### Computed volume per atom and density for a set of crystals that contain phosphorus

Here we compare 16 crystals that contain phosphorus in terms of their volume per atom and density. The values were computed with PBE, using VASP 6.6.1. The mean atomic mass column needs no calculation, since it is fixed by the formula of each crystal.

```
crystal   structure  mean atomic mass (u)  volume per atom (Å³)  density (g/cm³)
SbP        wurtzite                 76.37                 28.99              4.4
B5P            P3m1                 14.17                  9.93              2.4
NaP3            P-1                 28.98                 22.45              2.1
Ca3P     Cu3Au type                 37.80                 27.08              2.3
P2C3            R32                 19.60                  9.70              3.4
Ge4P         P6/mmm                 64.30                 26.03              4.1
VBe2P3        P-3m1                 26.98                 12.78              3.5
ScSiP        I4/mmm                 34.67                 17.69              3.3
Sn4P           I4/m                101.16                 25.53              6.6
Al2P         rutile                 28.31                 20.42              2.3
GaP            Pmmm                 50.35                 21.47              3.9
Ga3P2         P-3m1                 54.22                 20.06              4.5
B5P              Pm                 14.17                 13.47              1.7
CaV3P         Pm-3m                 44.78                 18.53              4.0
Al5GaP6       P-4m2                 32.54                 20.89              2.6
Rb2Zn2P       P-3m1                 66.53                 36.39              3.0
```

Of the crystals in the table, Rb2Zn2P has the largest volume per atom, at 36.39 Å³, and P2C3 the smallest, at 9.70 Å³. There is a general tendency for the mean atomic mass to be higher where the volume per atom is larger. Compare NaP3 with Ga3P2. Although NaP3 has the larger volume per atom (22.45 Å³ versus 20.06 Å³), its mean atomic mass of 28.98 u is lower than that of Ga3P2, which is 54.22 u. Ge4P and Sn4P have almost equal volume per atom, 26.03 Å³ and 25.53 Å³, yet their mean atomic mass is quite different: 64.30 u for the first and 101.16 u for the second.